Crystals that contain magnesium: formation energy, band gap, mean nearest-neighbour distance and net spin moment per atom

The table lists the formation energy, band gap, mean nearest-neighbour distance and net spin moment per atom of 8 crystals that contain magnesium. All values were calculated with PBE in the unnamed plane-wave code.

| crystal | structure | formation energy (eV/atom) | band gap (eV) | mean nearest-neighbour distance (Å) | net moment per atom (μB) |
|---|---|---|---|---|---|
| MgCoAu | Amm2 | -0.0329 | 0.000 | 2.605 | 0.50 |
| SrMgVO4 | I4mm | -2.4417 | 0.000 | 1.970 | 0.12 |
| CeMgBiSb | P4/nmm | -0.5851 | 0.000 | 3.139 | 0.36 |
| NaLiMgMn3O8 | R3m | -1.9367 | 1.117 | 1.937 | 0.64 |
| MgMn6Sn6 | P6/mmm | -0.0020 | 0.000 | 2.754 | 1.08 |
| MgCoO2 | Pmn2_1 | -1.6060 | 0.377 | 1.981 | 0.75 |
| MgCu5O6 | P3m1 | -0.7581 | 0.000 | 1.952 | 0.14 |
| Sr2MgReS6 | I4/m | -1.0663 | 0.000 | 2.516 | 0.08 |

The formation energy generally increases with the mean nearest-neighbour distance. This holds for most, though not necessarily all, of the crystals. An example against the trend is MgCoO2. Its mean nearest-neighbour distance of 1.981 Å exceeds the 1.952 Å of MgCu5O6. Its formation energy of -1.6060 eV/atom is nonetheless lower than that of MgCu5O6, which is -0.7581 eV/atom. NaLiMgMn3O8 and MgCu5O6 are almost equal in mean nearest-neighbour distance. They are far apart in formation energy: -1.9367 eV/atom against -0.7581 eV/atom. Their values of mean nearest-neighbour distance are 1.937 Å and 1.952 Å.